The table below lists the volume per atom and density of states near the Fermi level of 6 crystals that contain titanium, all calculated with rVV10 in Quantum ESPRESSO 7.5.

```
crystal  structure  volume per atom (Å³)  DOS within 0.2 eV of the Fermi level (states/eV per atom)
TiWC          P3m1                 12.78                                                      0.313
TiWN          P3m1                 12.46                                                      0.461
Ti3TaC4      Pm-3m                 10.63                                                      0.226
Ti2TaW3       P3m1                 16.75                                                      1.109
TiC       P6_3/mmc                 12.34                                                      0.132
Ti2Cd       I4/mmm                 18.55                                                      0.699
```

- Of all the crystals here, Ti3TaC4 has the smallest volume per atom, 10.63 Å³, and Ti2Cd the largest, 18.55 Å³.
- There is a rough trend. A larger volume per atom usually comes with a higher density of states near the Fermi level.
- Compare TiWC and TiWN: TiWC has a volume per atom of 12.78 Å³ and TiWN one of 12.46 Å³, so TiWC has the larger volume per atom. Its density of states near the Fermi level is lower, though: 0.313 states/eV per atom for TiWC, 0.461 states/eV per atom for TiWN.
- Mean volume per atom: 11.92 Å³ for the 3 crystals that contain carbon, 15.92 Å³ for all others.